**Point defects in crystals that contain oxygen and their calculated outward shift of the neighbours and maximum shift of a host atom**

The outward shift of the neighbours and maximum shift of a host atom of 8 point defects in crystals that contain oxygen were calculated with PET-OMat-S, using UPET, and are collected in the table.

<table>
<tr><th>crystal</th><th>crystal structure</th><th>defect</th><th>mean outward shift of neighbours (Å)</th><th>max. shift of a host atom (Å)</th></tr>
<tr><td>YScO3</td><td>R3c</td><td>Sc-on-Y antisite, cell of 30 atoms</td><td>-0.10</td><td>0.147</td></tr>
<tr><td>NiSbO3</td><td>R3</td><td>Sb vacancy (site 1 of 2), cell of 39 atoms</td><td>0.26</td><td>0.386</td></tr>
<tr><td>MgZn2O3</td><td>P3m1</td><td>Mg-on-Zn antisite (site 1 of 2), +0.75% biaxial strain in the (0001) plane, cell of 24 atoms</td><td>-0.02</td><td>0.031</td></tr>
<tr><td>Li2VAlO4</td><td>P2/m</td><td>Li-on-Al antisite, cell of 32 atoms</td><td>0.16</td><td>0.223</td></tr>
<tr><td>CdNiO2</td><td>R-3m</td><td>Ni vacancy, cell of 31 atoms</td><td>0.16</td><td>0.159</td></tr>
<tr><td>Si3GeO8</td><td>C2/m</td><td>Si vacancy (site 2 of 2), cell of 35 atoms</td><td>0.11</td><td>0.151</td></tr>
<tr><td>MgZnO2</td><td>P-4m2</td><td>Mg vacancy, cell of 31 atoms</td><td>0.22</td><td>0.223</td></tr>
<tr><td>HfNiO3</td><td>R-3</td><td>Ni vacancy, cell of 39 atoms</td><td>0.16</td><td>0.241</td></tr>
</table>

The smallest maximum shift of a host atom in the table is that of the Mg-on-Zn antisite in MgZn2O3 (0.031 Å), and the largest maximum shift of a host atom is that of the Sb vacancy in NiSbO3 (0.386 Å). A larger maximum shift of a host atom generally goes with a larger outward shift of the neighbours in this set. The Ni vacancy in HfNiO3 and the Mg vacancy in MgZnO2 depart from this tendency. The Ni vacancy in HfNiO3 has the larger maximum shift of a host atom (0.241 Å against 0.223 Å), yet its outward shift of the neighbours (0.16 Å) is smaller than that of the Mg vacancy in MgZnO2 (0.22 Å). A mean maximum shift of a host atom of 0.262 Å is found for the 3 crystals that contain nickel, against 0.155 Å for the rest.